## Calculated bulk modulus and mean nearest-neighbour distance for crystals of space group Pnma that contain silicon

The following 9 crystals of space group Pnma that contain silicon were calculated with PBEsol in the unnamed code. The table gives their bulk modulus and mean nearest-neighbour distance.

```
crystal  bulk modulus (GPa)  mean nearest-neighbour distance (Å)
PtWSi                   267                                2.381
HfPtSi                  207                                2.549
TiPtSi                  206                                2.463
ZrPtSi                  200                                2.564
PtSi                    196                                2.421
NiSi                    185                                2.263
PdSi                    171                                2.429
ThSi                    102                                2.803
Ba2SiO4                  78                                1.924
```

Of the crystals in the table, ThSi has the largest mean nearest-neighbour distance, at 2.803 Å, and Ba2SiO4 has the smallest mean nearest-neighbour distance, at 1.924 Å. In this set, the mean nearest-neighbour distance does not follow the bulk modulus in any clear way. Replacing one element down its group gives no steady trend in the mean nearest-neighbour distance: TiPtSi 2.463 Å, ZrPtSi 2.564 Å, HfPtSi 2.549 Å.